Here you'll find 13 crystals of space group R3m that contain oxygen. For each, the volume per atom and band gap were calculated with WC in SIESTA 5.4.2. Keep in mind that WC usually gives band gaps below the measured ones.

```
crystal    volume per atom (Å³)  band gap (eV)
Mg2ZnCdO4                 10.44           1.51
ScZnAlO4                  10.81           3.34
GaCuO2                    12.00           0.00
RuPbO3                    12.36           0.00
CdCuO2                    13.49           0.00
SrHfO3                    13.79           3.65
HfPbO3                    14.13           2.79
PbZrO3                    14.53           2.85
HgSnCO                    16.45           0.00
LiSbSeO                   17.38           1.29
NaSbSeO                   19.52           1.34
ZrSi3O8                   20.20           4.90
WSiSn2O8                  27.26           1.50
```

Sorting by band gap doesn't bring the volume per atom into any clear order here. Mg2ZnCdO4 and WSiSn2O8 have nearly the same band gap (1.51 eV and 1.50 eV), but clearly different values of volume per atom: 10.44 Å³ and 27.26 Å³.